**Lattice parameter a and Fermi velocity across crystals of space group P4/mmm**

Here are 10 crystals of space group P4/mmm with their lattice parameter a and Fermi velocity. These values come from RPBE calculations run in VASP 6.6.1.

```
crystal,a (Å),mean Fermi velocity (×10⁵ m/s)
Al2PtIr,2.91,8.581
GaInTe2,4.36,7.587
RhMo,2.76,6.848
PtIrSi2,2.95,5.574
AgSbSe2,4.17,4.037
TiAl,2.84,3.670
Ti2MnIr,3.05,3.419
Ti2MnRh,3.05,3.057
MnFe3,4.04,2.679
AlGaCo2,2.89,2.473
```

If you compare the Fermi velocity column with the lattice parameter a column, there is no clear pattern between them in this set.